### Mean nearest-neighbour distance and band gap calculated for crystals of space group Pmm2 that contain phosphorus

Calculations with PBEsol in the unnamed code give the mean nearest-neighbour distance and band gap of the 6 crystals of space group Pmm2 that contain phosphorus listed in the table below.

| crystal | mean nearest-neighbour distance (Å) | band gap (eV) |
|---|---|---|
| TaNb3P4 | 2.48 | 0.0 |
| Al2B4AsP5 | 2.06 | 0.0 |
| AlGaPN | 2.06 | 0.0 |
| Ta2NbPS10 | 2.28 | 0.0 |
| Ta2NbPSe10 | 2.42 | 0.0 |
| Ta2NbPO10 | 1.80 | 0.6 |

On the whole, the band gap is smaller where the mean nearest-neighbour distance is larger. This is a tendency, not a strict law. The mean nearest-neighbour distance spans a range from 1.80 Å for Ta2NbPO10 up to 2.48 Å for TaNb3P4.